Films that contain vanadium, computed density of states near the Fermi level, work function and surface energy

This entry records calculated density of states near the Fermi level, work function and surface energy for 18 films that contain vanadium. All values were obtained with PBEsol as implemented in GPAW.

```
crystal        crystal structure    film  DOS within 0.2 eV of the Fermi level (states/eV per atom)  work function (eV)  surface energy (J/m²)
VSbTe4(100)               Pmn2_1   7.2 Å                                                        0.6                4.68                    0.3
NbVO4(010)                  Pmma   3.9 Å                                                        0.3                4.21                    0.5
ScVSn2(100)               Pmn2_1   4.2 Å                                                        1.0                4.33                    1.1
VGeSn(010)                  Fdd2   4.5 Å                                                        0.8                4.44                    1.1
VMnAs(100)                P4/nmm   3.6 Å                                                        1.0                4.07                    1.6
NbVN2(11-20)                P3m1   9.2 Å                                                        0.7                3.88                    1.7
TaNbVC3(010)                Imm2   4.4 Å                                                        0.4                3.58                    1.8
VWGe4(110)                  C2/m   6.1 Å                                                        0.6                4.73                    1.9
ScVSi4(110)                 F222   8.3 Å                                                        0.7                3.91                    2.0
HfVNiSi2(100)              I-4m2   3.7 Å                                                        1.0                4.01                    2.1
VSiC2(11-20)                P3m1   6.2 Å                                                        0.5                4.42                    2.4
ZrVP(001)                   Pnma   7.8 Å                                                        0.8                3.90                    2.5
VMoN2(10-10)               P-3m1   7.2 Å                                                        0.6                4.56                    2.7
TaVH(010)                     Cm   8.1 Å                                                        0.9                3.79                    2.9
VNi3(100)                 I4/mmm   3.5 Å                                                        1.5                4.94                    3.0
VW(010)                     Cmmm   6.6 Å                                                        1.1                4.93                    3.3
Nb3V2N5(010)                Amm2   7.1 Å                                                        0.6                4.05                    3.4
Ta2VC3(001)                 Immm  18.5 Å                                                        0.5                4.14                    3.8
```

The surface energy ranges from 0.3 J/m² for VSbTe4(100) to 3.8 J/m² for Ta2VC3(001). Comparing the surface energy with the density of states near the Fermi level across the table reveals no clear pattern. Taking the 3 crystals that contain tantalum as a group gives a mean surface energy of 2.8 J/m², compared with 2.0 J/m² for the rest of the table.